We calculated the density and volume per atom of 10 elemental crystals with PBEsol+D3(BJ), using the unnamed code. The results are given in the table.

```
crystal        density (g/cm³)  volume per atom (Å³)
Hf (hcp)                  14.2                 20.83
Cu (P6_3/mmc)              9.8                 10.80
Cu (Cmcm)                  9.3                 11.34
Eu (bcc)                   5.7                 43.97
Ge (P6_3/mmc)              5.4                 22.21
P (Pm-3m)                  3.8                 13.66
P (Cmce)                   3.2                 15.87
Al (I4mm)                  2.9                 15.55
Al (P6_3/mmc)              2.9                 15.62
Mg (hcp)                   1.9                 21.40
```

We find no clear link between the volume per atom and the density here. Density equals the mean atomic mass divided by the volume per atom. The mass is taken in u and the volume in Å³. A factor of 1.6605 then gives g/cm³. Of all entries, Eu has the largest volume per atom (43.97 Å³). Cu (P6_3/mmc) has the smallest (10.80 Å³).